### Shear modulus, heat capacity at 300 K and Debye temperature across a set of crystals that contain gold

Using VASP 6.6.1 with PBEsol, the shear modulus, heat capacity at 300 K and Debye temperature were calculated for 11 crystals that contain gold, and the results are gathered in the table.

| crystal | structure | shear modulus (GPa) | isobaric heat capacity at 300 K (J/(K·mol of atoms)) | elastic Debye temperature (K) |
|---|---|---|---|---|
| Mg4AuRh3 | Im-3m | 58 | 23.52 | 355 |
| HfAu | P4/nmm | 70 | 25.03 | 257 |
| Sc3Au2Pt | P-3m1 | 42 | 25.25 | 248 |
| Ag3Au | Cu3Au type | 36 | 25.37 | 218 |
| KAuTe | P6_3/mmc | 17 | 25.32 | 170 |
| BaAuAs | P6_3/mmc | 33 | 24.92 | 220 |
| Au3Pt | Cu3Au type | 26 | 25.51 | 151 |
| LiAlAu2 | Heusler | 39 | 23.72 | 245 |
| Au3Rh | Cu3Au type | 32 | 25.65 | 180 |
| Cu6AuPt | Fm-3m | 70 | 24.45 | 337 |
| CdAu | Pmma | 22 | 26.27 | 162 |

Broadly, crystals with a higher heat capacity at 300 K tend to have a lower Debye temperature. Not every crystal follows this pattern. Compare HfAu and LiAlAu2, whose heat capacity at 300 K values are 25.03 J/(K·mol of atoms) and 23.72 J/(K·mol of atoms), respectively. Although the heat capacity at 300 K of HfAu is higher, its Debye temperature (257 K) is higher than that of LiAlAu2 (245 K). Of all entries, CdAu shows the highest heat capacity at 300 K, 26.27 J/(K·mol of atoms), and Mg4AuRh3 the lowest, 23.52 J/(K·mol of atoms).